### Table: volume per atom and density of states near the Fermi level for crystals that contain aluminium

We calculate volume per atom and density of states near the Fermi level for 17 crystals that contain aluminium with PBEsol, using GPAW, and list them below.

| crystal | structure | volume per atom (Å³) | DOS within 0.2 eV of the Fermi level (states/eV per atom) |
|---|---|---|---|
| BaSrAlGa3 | P3m1 | 27.21 | 0.6 |
| KAlTeS | Pmm2 | 31.54 | 0.0 |
| Ti3Al4Pt | Pm | 15.34 | 0.7 |
| AlCoNiRu | I-4m2 | 11.99 | 1.2 |
| AlAu | R-3m | 16.72 | 0.3 |
| SrAl2GaAs | P3m1 | 23.18 | 0.3 |
| Al6Co2Ni | P-3m1 | 14.84 | 0.6 |
| Al4SiPb | R3m | 20.49 | 0.4 |
| TiAl2W | I4/mmm | 15.25 | 0.5 |
| AlCuAgPt | F-43m | 14.47 | 0.3 |
| Al4Ni3Cu | P4/mmm | 12.05 | 0.3 |
| Al5CuPt | Cm | 15.16 | 0.3 |
| Al3InCu2 | Fmm2 | 15.71 | 0.3 |
| Al3Ru2 | I4/mmm | 13.52 | 0.3 |
| AlIn | zinc blende | 30.16 | 0.7 |
| Al2W | I4/mmm | 15.15 | 0.8 |
| MgAl2Cu | Cmcm | 16.24 | 0.3 |

No clear trend links volume per atom to density of states near the Fermi level in this table. Of the crystals listed, 3 contain nickel. Their mean volume per atom is 12.96 Å³, that of the others 19.30 Å³.